Results for films with (11-20) faces: ionisation energy, minimum direct gap and electron affinity

Collected below are the ionisation energy, minimum direct gap and electron affinity of 12 films with (11-20) faces, obtained from r2SCAN calculations carried out with VASP 6.6.1. Geometries were taken from an earlier relaxation with PBEsol.

| crystal | crystal structure | film | ionisation energy (eV) | minimum direct gap (eV) | electron affinity (eV) |
|---|---|---|---|---|---|
| MgCdSeS(11-20) | – | 8 Å, Se at the surface | 6.26 | 2.550 | 3.712 |
| AlGaPN(11-20) | P3m1 | 5.2 Å | 5.58 | 1.699 | 4.039 |
| AlGa3As2P2(11-20) | R3m | 5.9 Å | 5.51 | 0.698 | 4.984 |
| Cd2PI(11-20) | R3m | 8.7 Å | 5.49 | 1.777 | 3.710 |
| NaBiTe2(11-20) | R3m | 5.2 Å | 5.45 | 1.266 | 4.253 |
| GaIn4As5(11-20) | R3m | 4.2 Å | 5.35 | 1.968 | 3.534 |
| InAs(11-20) | wurtzite | 12.9 Å | 5.21 | 1.077 | 4.131 |
| Si4GeC(11-20) | P3m1 | 3.6 Å | 5.12 | 0.898 | 4.467 |
| InBAsP(11-20) | P3m1 | 5.6 Å | 5.10 | 0.605 | 4.928 |
| SnPbSeS(11-20) | R3m | 4.2 Å | 4.88 | 1.691 | 3.276 |
| SnPbTeS(11-20) | R3m | 8.6 Å | 4.63 | 1.141 | 3.584 |
| Li3AgPCl(11-20) | R3m | 14.2 Å | 4.46 | 1.869 | 2.619 |

The minimum direct gap ranges from 0.605 eV for InBAsP(11-20) to 2.550 eV for MgCdSeS(11-20). Broadly speaking, minimum direct gap and electron affinity move in opposite directions: the crystals whose minimum direct gap is larger mostly show a smaller electron affinity. The tendency is not without exceptions. Thus MgCdSeS(11-20) has a larger minimum direct gap than SnPbSeS(11-20) (2.550 eV against 1.691 eV), yet its electron affinity is larger: 3.712 eV compared with 3.276 eV. Of the crystals listed, 4 contain arsenic. Their mean minimum direct gap is 1.087 eV, against 1.611 eV for the remainder.